Net spin moments per atom across crystals that contain manganese

We calculate the net spin moments per atom of 9 crystals that contain manganese with PBE, running FLEUR MaX-R8.1, and collect the results in this table. We take the crystal structures from relaxations carried out with PBEsol. The calculations do not produce the mean atomic mass. We compute it from the formula.

\begin{tabular}{lrr}
\hline
crystal & mean atomic mass (u) & net moment per atom (μB) \\
\hline
MnPt (CsCl type) & 125.01 & 2.196 \\
MnFe6Co (Amm2) & 56.12 & 2.006 \\
Mn2CoRh (Heusler) & 67.93 & 2.013 \\
MnFe3 (R-3m) & 55.62 & 1.767 \\
MnFe2Ni2Pd3 (Amm2) & 75.41 & 1.493 \\
ZrMn2 (P6\_3/mmc) & 67.03 & 0.283 \\
MnHgSeS (P3m1) & 91.64 & 1.243 \\
MnCoNiPt (P4mm) & 91.91 & 1.572 \\
MnInAgPd (F-43m) & 96.01 & 1.004 \\
\hline
\end{tabular}

The table's largest net spin moment per atom belongs to MnPt (2.196 μB), its smallest to ZrMn2 (0.283 μB). In these data, the net spin moment per atom does not follow the mean atomic mass in any clear way. The mean atomic mass hardly separates Mn2CoRh (67.93 u) from ZrMn2 (67.03 u), yet their net spin moments per atom differ clearly, at 2.013 μB and 0.283 μB.